Crystals that contain tantalum and their Young's modulus, transverse speed of sound and volume per atom

The unnamed code was used with PBEsol for all entries. The table holds Young's modulus, transverse speed of sound and volume per atom. It covers 16 crystals that contain tantalum.

```
crystal    structure  Young's modulus (GPa)  transverse speed of sound (km/s)  volume per atom (Å³)
SrTaNiAs2      I-4m2                   74.6                               1.9                 20.02
HfTa2SiC4       P3m1                  171.9                               2.6                 13.33
TaNbP2          Pmma                  182.3                               2.8                 15.72
TaInO4          P2/c                  188.3                               2.9                 12.07
LiTa2CuO6        R-3                  196.9                               3.0                 10.75
MgTa2SiO8         P2                  247.5                               3.6                 10.13
TaVN            P3m1                  355.9                               3.5                 11.81
TaW6            Fmmm                  369.8                               2.7                 15.91
TaSiC2          R-3m                  455.7                               4.3                  9.68
Hf3Ta5N8        Amm2                  487.1                               3.6                 10.76
TaIr5           C2/m                  524.2                               3.1                 14.51
Ta3VC4         Pm-3m                  540.4                               4.2                 10.51
TaNbN2          Pmma                  550.2                               4.3                 10.44
Ta5Nb3N8        Amm2                  555.1                               4.2                 10.44
TaNbVN3         Amm2                  585.8                               4.9                  9.94
TaWCN           Pmm2                  662.0                               4.2                 10.47
```

The top value of the Young's modulus belongs to TaWCN: 662.0 GPa. The bottom value belongs to SrTaNiAs2: 74.6 GPa. The Young's modulus and the transverse speed of sound tend to rise together. A higher Young's modulus usually comes with a higher transverse speed of sound. Some crystals may not follow. TaW6 and LiTa2CuO6 break this trend. TaW6 has the higher Young's modulus of the two, 369.8 GPa against 196.9 GPa. Yet its transverse speed of sound is lower: 2.7 km/s against 3.0 km/s. TaIr5 and MgTa2SiO8 likewise go against the tendency. The Young's modulus of TaIr5 is 524.2 GPa, and that of MgTa2SiO8 is 247.5 GPa. The higher Young's modulus belongs to TaIr5. Even so, TaIr5 has the lower transverse speed of sound. Its value is 3.1 km/s, compared with 3.6 km/s for MgTa2SiO8. Consider the crystals that contain nitrogen. There are 6 of them. On average their Young's modulus is 532.7 GPa, against 295.2 GPa for the others.